## The estimated Vickers hardness and elastic constant C12 of selected crystals of four elements, as calculated

The table below collects the estimated Vickers hardness and elastic constant C12 for 11 crystals of four elements. Every value comes from an r2SCAN calculation carried out in GPAW 26.7.0.

```
crystal     structure  estimated Vickers hardness (GPa)  C12 (GPa)
AlInSbAs         P3m1                               4.5       38.3
Ga3InSb3As       P3m1                               4.6       36.4
Ga2InSb2As      I-4m2                               4.7       21.4
Ga2InSb2P       I-4m2                               4.9       22.8
Al3In3As5P       P3m1                               5.5       43.4
AlInAsP          P3m1                               5.7       49.3
AlGa2SbAs2       P3m1                               6.3       38.8
Al4SbAsP2       P-42m                               6.6       56.1
AlGa2SbP2        P3m1                               6.9       43.5
Ga3InAsP3        P3m1                               7.0       51.3
Al3Ga3As5P       P3m1                               7.1       47.1
```

- Looking at the estimated Vickers hardness and the elastic constant C12 side by side, the two tend to increase together: a higher estimated Vickers hardness mostly comes with a higher elastic constant C12.
- Set against Al4SbAsP2, Al3Ga3As5P breaks the pattern: with 7.1 GPa its estimated Vickers hardness is higher than the 6.6 GPa of Al4SbAsP2, but with 47.1 GPa its elastic constant C12 is lower than the 56.1 GPa of Al4SbAsP2.
- The elastic constant C12 is highest for Al4SbAsP2, with 56.1 GPa, and lowest for Ga2InSb2As, with 21.4 GPa.
- The 7 crystals that contain aluminium have a mean elastic constant C12 of 45.2 GPa, compared with 33.0 GPa for the rest.